## Point defects in crystals that contain niobium and their gap between filled and empty levels and defect formation energy

The table below lists gap between filled and empty levels and defect formation energy for 8 point defects in crystals that contain niobium. All values were calculated with r2SCAN in VASP 6.6.1.

```
crystal    crystal structure                                      defect  gap between filled and empty levels (eV)  defect formation energy (eV)
Nb2AsP                    Cm  Nb vacancy (site 4 of 4), cell of 23 atoms                                      0.00                          4.07
LiNbO3                   R3c           Li interstitial, cell of 41 atoms                                      0.00                         −0.57
TaNbP2                    Cm  Ta vacancy (site 3 of 3), cell of 35 atoms                                      0.00                          4.51
Ba2LaNbO6               I4/m         Ba-on-La antisite, cell of 40 atoms                                      0.00                          5.08
YNbO4                   P2/c                 Y vacancy, cell of 23 atoms                                      0.80                         15.42
LaYNb2O8                  C2   O vacancy (site 1 of 4), cell of 23 atoms                                      1.17                          6.16
LiNbO2              P6_3/mmc            O interstitial, cell of 33 atoms                                      1.42                          1.35
NaLiNb2O6                 R3         Na-on-Li antisite, cell of 40 atoms                                      3.65                          0.32
```

In this set, the defect formation energy doesn't follow the gap between filled and empty levels in any clear direction. For the 3 crystals that contain lithium, I get a mean defect formation energy of 0.37 eV. The remaining ones give 7.05 eV.